Calculated Young's modulus, elastic constant C11 and elastic constant C13 for a set of crystals that contain silicon

For each of 14 crystals that contain silicon, we calculated the Young's modulus, elastic constant C11 and elastic constant C13 with SevenNet-l3i5, using SevenNet.

| crystal | structure | Young's modulus (GPa) | C11 (GPa) | C13 (GPa) |
|---|---|---|---|---|
| Mn2ZnNi4Si | R-3m | 97.96 | 239.0 | 92.27 |
| LaCo3Si2 | P6/mmm | 172.89 | 221.6 | 111.28 |
| Ni3PtSi8 | P4/mmm | 63.72 | 201.8 | 155.00 |
| Si5Ge7 | P3m1 | 87.14 | 120.3 | 40.64 |
| CoPt2Si6 | P-3m1 | 57.77 | 176.6 | 130.17 |
| CoWSi4 | P4/mmm | 117.50 | 186.0 | 187.16 |
| Mg6Si2B | P-62m | 69.23 | 103.7 | 44.67 |
| MgAlSi | P4/nmm | 16.11 | 76.0 | 49.54 |
| Ta3Mo3Si2C4 | P-3m1 | 190.15 | 292.5 | 171.37 |
| SiGe2Sn3 | P3m1 | 44.91 | 75.5 | 43.99 |
| SiGeSn2 | P-4m2 | 60.28 | 88.3 | 42.62 |
| Si11Ge3 | R3m | 111.92 | 150.6 | 51.55 |
| Si14GeSn | P-4m2 | 109.47 | 142.4 | 59.47 |
| Si7GeC8 | R3m | 311.48 | 389.0 | 85.07 |

Si7GeC8 has the highest Young's modulus in the set, at 311.48 GPa, while the lowest Young's modulus belongs to MgAlSi, at 16.11 GPa. Sorting the table by elastic constant C11 shows the Young's modulus mostly increasing along with it. Compare Ni3PtSi8 and Si14GeSn. The elastic constant C11 of Ni3PtSi8 (201.8 GPa) is higher than that of Si14GeSn (142.4 GPa), but the Young's modulus of Ni3PtSi8 (63.72 GPa) is lower than that of Si14GeSn (109.47 GPa).